### Minimum direct gap, maximum zone-centre phonon frequency without LO shift and volume per atom of crystals of three elements

The table gives the minimum direct gap, maximum zone-centre phonon frequency without LO shift and volume per atom calculated for 13 crystals of three elements. The calculations were performed with the unnamed plane-wave code at the r2SCAN level.

| crystal | structure | minimum direct gap (eV) | max. phonon at Γ, no LO shift (cm⁻¹) | volume per atom (Å³) |
|---|---|---|---|---|
| ScGa3O6 | R3 | 4.28 | 682.64 | 10.14 |
| AgBiO2 | P6_3/mmc | 1.96 | 598.89 | 18.37 |
| Zn4BeSe5 | I-4 | 2.35 | 455.92 | 21.50 |
| Ta2MoO8 | Cmm2 | 1.92 | 969.28 | 13.82 |
| SrSnO3 | R-3c | 2.72 | 766.79 | 13.27 |
| BaZrSe3 | cubic perovskite | 0.87 | 209.92 | 29.10 |
| ZnCdSe2 | P-4m2 | 1.30 | 196.37 | 25.64 |
| Ca2SeS | P-6m2 | 3.29 | 230.96 | 30.01 |
| MgZn4O5 | C2/m | 2.41 | 530.20 | 9.64 |
| Si7SnC8 | P3m1 | 2.87 | 960.87 | 11.00 |
| MgZrF6 | R-3 | 7.60 | 655.20 | 15.84 |
| Cd3Te2S | P3m1 | 0.58 | 261.99 | 31.78 |
| RbZn4As3 | P4/mmm | 0.29 | 232.23 | 22.42 |

The volume per atom ranges from 9.64 Å³ for MgZn4O5 to 31.78 Å³ for Cd3Te2S. A larger volume per atom is generally accompanied by a lower maximum zone-centre phonon frequency without LO shift, although the trend is not strict. A deviation is observed for Ta2MoO8 compared with MgZn4O5. Its volume per atom is larger (13.82 Å³ against 9.64 Å³), but its maximum zone-centre phonon frequency without LO shift (969.28 cm⁻¹) is higher than that of MgZn4O5 (530.20 cm⁻¹). The trend is not followed by Cd3Te2S and ZnCdSe2 either. With 31.78 Å³, Cd3Te2S has the larger volume per atom of the two (compared with 25.64 Å³ for ZnCdSe2), but its maximum zone-centre phonon frequency without LO shift of 261.99 cm⁻¹ is higher than that of ZnCdSe2, 196.37 cm⁻¹. Averaged over the 5 crystals that contain oxygen, the volume per atom is 13.05 Å³. For the rest of the table, the average is 23.41 Å³.